### The surface energy and mean nearest-neighbour distance of films that contain oxygen

MACE 0.3.16 was used with MACE-MPA-0 to calculate the surface energy and mean nearest-neighbour distance of 13 films that contain oxygen. The table gives the results.

```json
[
  {"crystal": "LiTaO3(010)", "crystal structure": "Cmcm", "film": "7.5 Å", "surface energy (J/m²)": 2.7, "mean nearest-neighbour distance (Å)": 1.89},
  {"crystal": "AlIn2Cu3O6(100)", "crystal structure": "C2/m", "film": "21.1 Å", "surface energy (J/m²)": 1.6, "mean nearest-neighbour distance (Å)": 1.91},
  {"crystal": "LuGaO3(001)", "crystal structure": "C2/m", "film": "17.9 Å", "surface energy (J/m²)": 1.5, "mean nearest-neighbour distance (Å)": 1.92},
  {"crystal": "LaBO3(010)", "crystal structure": "P2_1/m", "film": "7.7 Å", "surface energy (J/m²)": 1.1, "mean nearest-neighbour distance (Å)": 1.57},
  {"crystal": "ScInCu2O4(11-20)", "crystal structure": "P-3m1", "film": "6.6 Å", "surface energy (J/m²)": 0.9, "mean nearest-neighbour distance (Å)": 1.90},
  {"crystal": "ZnSnO3(001)", "crystal structure": "C2/m", "film": "7.7 Å", "surface energy (J/m²)": 0.8, "mean nearest-neighbour distance (Å)": 1.98},
  {"crystal": "Ga2CO(11-20)", "crystal structure": "P3m1", "film": "6.6 Å", "surface energy (J/m²)": 0.8, "mean nearest-neighbour distance (Å)": 1.93},
  {"crystal": "Ba2IrO4(001)", "crystal structure": "I4/mmm", "film": "13.2 Å", "surface energy (J/m²)": 0.4, "mean nearest-neighbour distance (Å)": 2.25},
  {"crystal": "HfAl2CdO6(11-20)", "crystal structure": "P-3m1", "film": "3.4 Å", "surface energy (J/m²)": 0.4, "mean nearest-neighbour distance (Å)": 1.87},
  {"crystal": "BaSrO2(11-20)", "crystal structure": "P-6m2", "film": "3.6 Å", "surface energy (J/m²)": 0.4, "mean nearest-neighbour distance (Å)": 2.44},
  {"crystal": "Cd2As2O7(110)", "crystal structure": "C2/m", "film": "16.4 Å", "surface energy (J/m²)": 0.4, "mean nearest-neighbour distance (Å)": 1.82},
  {"crystal": "Bi2SO2(101)", "crystal structure": "I4/mmm", "film": "3.6 Å", "surface energy (J/m²)": 0.3, "mean nearest-neighbour distance (Å)": 2.30},
  {"crystal": "HfGeO4(010)", "crystal structure": "P2_1/m", "film": "5.8 Å", "surface energy (J/m²)": 0.3, "mean nearest-neighbour distance (Å)": 1.82}
]
```

The table shows no clear relation between the surface energy and the mean nearest-neighbour distance.